### Results for crystals that contain nickel: density, formation energy and volume per atom

Collected below are the density, formation energy and volume per atom of 12 crystals that contain nickel, obtained from SevenNet-l3i5 calculations carried out with SevenNet. Strictly speaking, the mean atomic mass is not an outcome of the calculations but a consequence of the composition given by the formula.

<table>
<tr><th>crystal</th><th>structure</th><th>density (g/cm³)</th><th>mean atomic mass (u)</th><th>formation energy (eV/atom)</th><th>volume per atom (Å³)</th></tr>
<tr><td>LiNi</td><td>CsCl type</td><td>5.07</td><td>32.8</td><td>0.11</td><td>10.7</td></tr>
<tr><td>KNi2Se2</td><td>I4/mmm</td><td>5.11</td><td>62.9</td><td>-0.54</td><td>20.4</td></tr>
<tr><td>NiSi2</td><td>I4/mcm</td><td>5.13</td><td>38.3</td><td>-0.25</td><td>12.4</td></tr>
<tr><td>NiS</td><td>R3m</td><td>5.47</td><td>45.4</td><td>-0.37</td><td>13.8</td></tr>
<tr><td>NiPdSi2</td><td>Pmc2_1</td><td>6.75</td><td>55.3</td><td>-0.53</td><td>13.6</td></tr>
<tr><td>NiAsSe</td><td>P2_13</td><td>6.99</td><td>70.9</td><td>-0.30</td><td>16.8</td></tr>
<tr><td>Fe3NiN</td><td>Pm-3m</td><td>7.43</td><td>48.0</td><td>-0.11</td><td>10.7</td></tr>
<tr><td>CoNi2Cu</td><td>P2/m</td><td>8.95</td><td>60.0</td><td>0.05</td><td>11.1</td></tr>
<tr><td>Mn2CoNi</td><td>P2/m</td><td>8.95</td><td>56.9</td><td>0.05</td><td>10.5</td></tr>
<tr><td>HfNiSi</td><td>half-Heusler</td><td>8.98</td><td>88.4</td><td>-0.76</td><td>16.3</td></tr>
<tr><td>TaNi3</td><td>Pmmn</td><td>12.04</td><td>89.3</td><td>-0.38</td><td>12.3</td></tr>
<tr><td>FeNiPt2</td><td>P2/m</td><td>15.16</td><td>126.2</td><td>-0.10</td><td>13.8</td></tr>
</table>

Where the volume per atom is larger, the formation energy is usually lower. A comparison of FeNiPt2 with TaNi3 runs the other way. With 13.8 Å³ against 12.3 Å³, the volume per atom of FeNiPt2 is larger, while its formation energy, -0.10 eV/atom against -0.38 eV/atom, is higher. A close match in volume per atom does not guarantee a similar formation energy. For NiPdSi2 and FeNiPt2, the volume per atom is 13.6 Å³ and 13.8 Å³, whereas the formation energy is -0.53 eV/atom and -0.10 eV/atom.